**Computed band gap, effective electron mass and effective hole mass for single layers**

Using VASP at the r2SCAN level, I obtained the band gap, effective electron mass and effective hole mass of 13 single layers, as listed below. I did not relax the structures again, as this had been done beforehand with PBEsol.

| crystal | band gap (eV) | electron mass (mₑ) | hole mass (mₑ) |
|---|---|---|---|
| Sn2TeSe | 0.675 | 0.1 | 0.089 |
| SbAs3Te3Se3 | 0.741 | 0.1 | 0.319 |
| Bi4Sb2Te9 | 1.042 | 0.1 | 0.489 |
| Bi3SbTe3Se3 | 1.159 | 0.1 | 0.489 |
| Bi4Sb2Te3S6 | 0.918 | 0.2 | 0.950 |
| GaInS2 | 2.586 | 0.2 | 3.869 |
| Zr3HfSe6S2 | 0.731 | 0.3 | 0.198 |
| Pb3ICl5 | 3.349 | 0.4 | 2.048 |
| Zr8TeSe3S12 | 0.772 | 0.4 | 0.227 |
| Zr2SeS3 | 1.028 | 0.5 | 0.237 |
| MgSn3O4 | 3.048 | 0.7 | 8.927 |
| MgZnSn6O8 | 3.050 | 0.7 | 8.255 |
| ZnSn3O4 | 2.951 | 0.8 | 4.809 |

The effective hole mass ranges from 0.089 mₑ for Sn2TeSe up to 8.927 mₑ for MgSn3O4. Crystals with a larger band gap mostly have a larger effective hole mass as well. I note an exception in Pb3ICl5 and MgSn3O4: Pb3ICl5 has the larger band gap (3.349 eV, against 3.048 eV for MgSn3O4), while its effective hole mass of 2.048 mₑ is smaller than the 8.927 mₑ of MgSn3O4. The mean effective hole mass is 7.330 mₑ among the 3 crystals that contain oxygen and 0.892 mₑ among the others.